# Crystals that contain niobium: calculated Debye temperature, maximum zone-centre phonon frequency without LO shift and formation energy

This table gives Debye temperature, maximum zone-centre phonon frequency without LO shift and formation energy for 17 crystals that contain niobium. The values are not measured. They were calculated with PET-OMat-S, using UPET 0.3.1.

| crystal | structure | elastic Debye temperature (K) | max. phonon at Γ, no LO shift (cm⁻¹) | formation energy (eV/atom) |
|---|---|---|---|---|
| NbVN2 | Imm2 | 846.1 | 657.7 | −1.136 |
| ZrNb5CN5 | P3m1 | 657.4 | 689.0 | −1.056 |
| Zr2NbWC4 | C2/m | 639.9 | 660.4 | −0.611 |
| HfNbC2 | P4/mmm | 599.9 | 599.4 | −0.779 |
| TiTaNb5N7 | I4mm | 544.3 | 566.0 | −1.089 |
| Ti3NbCo12 | Cmmm | 485.5 | 278.7 | −0.239 |
| Nb4MoCN4 | R3m | 478.4 | 655.8 | −0.695 |
| Hf5NbN6 | P2/m | 469.6 | 528.2 | −1.683 |
| Nb2Co3Ru3 | P-4m2 | 440.0 | 221.4 | −0.120 |
| NbNiGe | P6_3mc | 412.2 | 261.4 | −0.406 |
| NbCoCu | Imma | 410.1 | 366.9 | 0.008 |
| TaNbS8 | P422 | 409.1 | 386.4 | −0.550 |
| NbPdW2Si5 | Cm | 391.5 | 400.9 | −0.247 |
| ZrNbSiC | R3m | 336.9 | 593.3 | −0.578 |
| Ti2NbPt | Heusler | 332.5 | 240.6 | −0.549 |
| Ta5NbPtIr | Pmm2 | 313.6 | 280.9 | −0.459 |
| TaNbMo2 | C2/m | 298.5 | 236.2 | −0.076 |

The maximum zone-centre phonon frequency without LO shift is highest for ZrNb5CN5, at 689.0 cm⁻¹, and lowest for Nb2Co3Ru3, at 221.4 cm⁻¹. In general, the formation energy is lower where the maximum zone-centre phonon frequency without LO shift is higher, although there are exceptions. The tendency does not hold for Zr2NbWC4 and Hf5NbN6. For Zr2NbWC4, the maximum zone-centre phonon frequency without LO shift is 660.4 cm⁻¹ and the formation energy is −0.611 eV/atom. For Hf5NbN6, they are 528.2 cm⁻¹ and −1.683 eV/atom. So Zr2NbWC4 has the higher maximum zone-centre phonon frequency without LO shift but the higher formation energy. If we take the 5 crystals that contain carbon, their average maximum zone-centre phonon frequency without LO shift is 639.6 cm⁻¹. The remaining crystals average 368.8 cm⁻¹.